Ionisation energy and mean nearest-neighbour distance across films that contain oxygen

The table we put together listed the ionisation energy and mean nearest-neighbour distance of 14 films that contain oxygen, all calculated with r2SCAN in VASP 6.6.1.

| crystal | crystal structure | film | ionisation energy (eV) | mean nearest-neighbour distance (Å) |
|---|---|---|---|---|
| BeO(100) | P4_2/mnm | 11.5 Å | 7.175 | 1.58 |
| LaSO(110) | Cmce | 13.4 Å | 3.696 | 2.23 |
| LiBO2(010) | P2_1/c | 4.4 Å | 7.777 | 1.40 |
| TiGeO4(001) | P2_1/c | 9.8 Å | 7.112 | 1.84 |
| TiO2(001) | rutile | 7.4 Å | 5.945 | 1.87 |
| RbO(100) | Immm | 12.5 Å | 2.051 | 2.14 |
| In2O3(0001) | R-3c | 7.3 Å | 6.730 | 2.07 |
| ZnO(110) | rock salt | 9.1 Å | 5.277 | 2.05 |
| CdO(001) | rock salt | 21.2 Å | 5.011 | 2.36 |
| Li5AlO4(010) | Pmmn | 6.4 Å | 4.995 | 1.81 |
| SrGeTeO6(11-20) | P312 | 7.6 Å | 6.995 | 1.91 |
| ZrHfO4(010) | Pmmn | 7.1 Å | 6.138 | 2.01 |
| Ta2CoO6(001) | P4_2/mnm | 9.0 Å | 6.021 | 1.88 |
| MgSiO3(001) | C2/c | 7.4 Å | 6.166 | 1.69 |

- As a tendency rather than a strict rule, the crystals with the higher ionisation energies had the smaller mean nearest-neighbour distances.
- Take In2O3(0001) and Li5AlO4(010). In2O3(0001) had a higher ionisation energy (6.730 eV vs. 4.995 eV) but a larger mean nearest-neighbour distance (2.07 Å vs. 1.81 Å), which went against the trend.
- The highest ionisation energy in the table belonged to LiBO2(010) (7.777 eV), and the lowest ionisation energy belonged to RbO(100) (2.051 eV).
- CdO(001) and Li5AlO4(010) had nearly the same ionisation energy, 5.011 eV and 4.995 eV, but clearly different mean nearest-neighbour distances, 2.36 Å and 1.81 Å.